Using LDA within FLEUR, we calculated the band gaps of 7 crystals of space group P2_1/c that contain oxygen. The results are collected in the table. Structural relaxation preceded the present calculations and was carried out with PBE. Unlike the other columns, the mean atomic mass is determined by the formula alone and not by the calculations.

| crystal | band gap (eV) | mean atomic mass (u) |
|---|---|---|
| TaNO | 1.8 | 70.32 |
| HfO2 | 3.9 | 70.16 |
| ZnAg2O2 | 0.0 | 62.62 |
| NbWO4 | 0.0 | 56.79 |
| La2MgTiO6 | 3.2 | 44.60 |
| Na2ZnO2 | 1.3 | 28.67 |
| Li2ZnO2 | 2.3 | 22.25 |

Within this table, no clear relation between the band gap and the mean atomic mass is apparent. Calculations at the LDA level generally yield band gaps that are smaller than the experimental values.